For 18 crystals that contain aluminium, the formation energy and volume per atom listed here were calculated with BLYP, using VASP. As for the mean atomic mass, it follows from the formula and involves no calculation.

```
crystal  structure  formation energy (eV/atom)  volume per atom (Å³)  mean atomic mass (u)
Hf2AlN        R-3m                       -1.00                16.407                    99
TiAl2W      P4/mmm                       -0.17                16.295                    71
HfAl3       I4/mmm                       -0.39                17.967                    65
Ti3Al2W     P4/mmm                       -0.31                16.774                    64
NbAl        P4/mmm                       -0.29                17.441                    60
Al5W        P6_322                       -0.17                15.986                    53
TiAl2Mo     P4/mmm                       -0.24                16.259                    49
Al10WMo       P312                       -0.21                16.014                    46
Al10WMo       P321                       -0.21                16.012                    46
Al5Mo       P6_322                       -0.24                16.042                    38
AlInO3          Cc                       -2.38                15.885                    38
Al3Cu       I4/mmm                       -0.06                15.929                    36
Al3Ni       I4/mmm                       -0.23                14.802                    35
Al4Cu         R-3m                       -0.06                16.295                    34
Al4Ni         R-3m                       -0.20                15.762                    33
YAlO3           Cc                       -3.48                15.624                    33
AlGaO3          Cc                       -2.53                13.603                    29
ScAlO3          Cc                       -3.45                15.118                    24
```

The volume per atom ranges from 13.603 Å³ for AlGaO3 to 17.967 Å³ for HfAl3. A larger volume per atom is, for the most part, accompanied by a higher mean atomic mass.

An exception appears with Al4Cu and Al5W. Although Al4Cu has the larger volume per atom (16.295 Å³ against 15.986 Å³), its mean atomic mass of 34 u is lower than the 53 u of Al5W. Another counterexample involves NbAl and TiAl2W. The volume per atom of NbAl is larger, at 17.441 Å³ against 16.295 Å³ for TiAl2W, whereas its mean atomic mass, 60 u, is lower than that of TiAl2W, 71 u. On average, the volume per atom is 15.058 Å³ for the 4 crystals that contain oxygen, against 16.285 Å³ for the rest.